Change in volume per atom, distance to the site's neighbours and maximum gap near the Fermi level of point defects in crystals that contain lead

Below are 8 point defects in crystals that contain lead with their change in volume per atom, distance to the site's neighbours and maximum gap near the Fermi level. All values were calculated with PBE using the unnamed plane-wave code.

| crystal | crystal structure | defect | change in volume (%) | mean distance to neighbours (Å) | max. gap near the Fermi level (eV) |
|---|---|---|---|---|---|
| ZrTi2Pb3O9 | Cmm2 | Al-doped, cell of 30 atoms | -1.147 | 1.802 | 2.285 |
| BaTi2PbO6 | Imm2 | 25% Fe | -0.406 | 1.865 | 0.535 |
| PbSbClO2 | Cmcm | Cu-doped, cell of 30 atoms | -0.938 | 1.976 | 1.203 |
| PbTiO3 | I4/m | In-doped, cell of 40 atoms | -0.606 | 2.341 | 1.325 |
| Ca3PbF8 | P4/mmm | Au-doped, cell of 48 atoms | -1.329 | 2.456 | 3.477 |
| Zn3Hg2PbSe6 | Cm | In-doped, cell of 36 atoms | 0.800 | 2.692 | 1.007 |
| Pb5Se3S2 | C2/m | 16.7% Cl | 0.582 | 3.189 | 0.340 |
| SnPbTeS | R3m | 7.69% Cl | -0.309 | 3.271 | 0.256 |

In-doped Zn3Hg2PbSe6 has the largest change in volume per atom (0.800 %), while Au-doped Ca3PbF8 has the smallest change in volume per atom (-1.329 %). Where the change in volume per atom is larger, the maximum gap near the Fermi level is mostly smaller. Compare In-doped Zn3Hg2PbSe6 with SnPbTeS with 7.69% Cl: the change in volume per atom is 0.800 % against -0.309 %, so larger for In-doped Zn3Hg2PbSe6, while the maximum gap near the Fermi level of In-doped Zn3Hg2PbSe6 is larger, 1.007 eV against 0.256 eV.